**Calculated minimum optical phonon frequency and Poisson's ratio of crystals of space group Cmmm**

We calculated the minimum optical phonon frequency and Poisson's ratio of 9 crystals of space group Cmmm with PET-OMAD-S, using UPET, and collected the results in the table.

| crystal | min. optical phonon at Γ (cm⁻¹) | Poisson's ratio |
|---|---|---|
| CrW2O9 | -628 | 0.2414 |
| Mg2SnPbS4 | 11 | 0.3060 |
| ReWO6 | 21 | 0.2447 |
| BaHfInSi2 | 27 | 0.3360 |
| TiVSi2 | 43 | 0.3294 |
| AuRh3 | 89 | 0.2959 |
| VW3 | 92 | 0.3258 |
| NbMo | 175 | 0.3674 |
| VMo | 227 | 0.3702 |

Where the minimum optical phonon frequency is higher, the Poisson's ratio is usually higher too. One pair that goes against it is AuRh3 (minimum optical phonon frequency 89 cm⁻¹, Poisson's ratio 0.2959) and BaHfInSi2 (minimum optical phonon frequency 27 cm⁻¹, Poisson's ratio 0.3360). AuRh3 has the higher minimum optical phonon frequency, yet its Poisson's ratio is lower. Among these crystals, CrW2O9 has the lowest minimum optical phonon frequency (-628 cm⁻¹) and VMo the highest (227 cm⁻¹). Averaged over the 3 crystals that contain tungsten, the minimum optical phonon frequency is -172 cm⁻¹. The remaining crystals average 95 cm⁻¹. Negative entries here are imaginary frequencies written as negative numbers. Each one shows that the structure is not stable in this form.